In this experiment the maximum shift of a host atom and density of states near the Fermi level of 8 point defects in crystals that contain titanium were computed with PBE, and GPAW 26.7.0 was used for all runs. The table collects the results.

```
crystal   crystal structure                                                defect  max. shift of a host atom (Å)  DOS within 0.4 eV of the Fermi level (states/eV per atom)
TiCu                WC type                          Cu vacancy, cell of 35 atoms                          0.212                                                        1.0
Ti5Ge3             P6_3/mcm            Ti vacancy (8-fold site), cell of 31 atoms                          0.099                                                        0.8
TiAl4                  Immm                   Al-on-Ti antisite, cell of 35 atoms                          0.082                                                        0.6
HfTi2C3               P-3m1                          Ti vacancy, cell of 23 atoms                          0.075                                                        0.3
Ti4Si3Ge               Fmmm  Si vacancy (next to 4 Si and 8 Ti), cell of 31 atoms                          0.068                                                        0.7
TiNbC2                 R-3m                          Nb vacancy, cell of 27 atoms                          0.067                                                        0.3
TiTa3C4                Pmmm            Ta vacancy (site 1 of 2), cell of 31 atoms                          0.057                                                        0.3
TiTaAl6              P4/mmm                   Al-on-Ta antisite, cell of 32 atoms                          0.054                                                        0.3
```

- Crystals with a higher density of states near the Fermi level tend to have a larger maximum shift of a host atom as well.
- The density of states near the Fermi level of the Si vacancy in Ti4Si3Ge is higher than that of the Al-on-Ti antisite in TiAl4, 0.7 states/eV per atom compared with 0.6 states/eV per atom, and still its maximum shift of a host atom is smaller: 0.068 Å for the Si vacancy in Ti4Si3Ge, 0.082 Å for the Al-on-Ti antisite in TiAl4.
- No crystal here exceeds the Cu vacancy in TiCu in maximum shift of a host atom, which reaches 0.212 Å, and none falls below the Al-on-Ta antisite in TiTaAl6, which comes to 0.054 Å.